**Results for films with (110) faces: mean nearest-neighbour distance, work function, net spin moment per atom and surface energy**

The table below lists the mean nearest-neighbour distance, work function, net spin moment per atom and surface energy of 7 films with (110) faces, calculated with LDA in VASP.

| crystal | crystal structure | film | mean nearest-neighbour distance (Å) | work function (eV) | net moment per atom (μB) | surface energy (J/m²) |
|---|---|---|---|---|---|---|
| CeTe(110) | CsCl type | 10.6 Å | 3.1990 | 3.1 | 0.6 | 0.77 |
| SmBi(110) | rock salt | 6.7 Å | 3.1431 | 3.8 | 2.8 | 0.90 |
| In2CoNi(110) | P4/mmm | 4.3 Å | 2.5954 | 4.6 | 0.2 | 1.33 |
| MnAl2Ni(110) | P4/mmm | 7.8 Å | 2.4240 | 4.9 | 0.6 | 2.15 |
| Fe3NiB2(110) | Fmm2 | 5.3 Å | 2.0215 | 4.9 | 0.9 | 3.21 |
| MnRh(110) | CsCl type | 8.4 Å | 2.4954 | 5.0 | 1.9 | 2.40 |
| Fe2CoNi(110) | P4/mmm | 6.8 Å | 2.3881 | 5.1 | 1.6 | 3.17 |

Crystals with a higher surface energy tend to have a larger work function as well. Fe3NiB2(110) and MnRh(110) go against this tendency. The surface energy is 3.21 J/m² for Fe3NiB2(110) and 2.40 J/m² for MnRh(110), so it is higher for Fe3NiB2(110), but the work function of Fe3NiB2(110) is smaller: 4.9 eV compared with 5.0 eV. If you split the table into the 4 crystals that contain nickel and the rest, the mean work function is 4.9 eV for the first group and 4.0 eV for the second. Of all crystals in the table, Fe2CoNi(110) has the largest work function (5.1 eV), and CeTe(110) has the smallest work function (3.1 eV).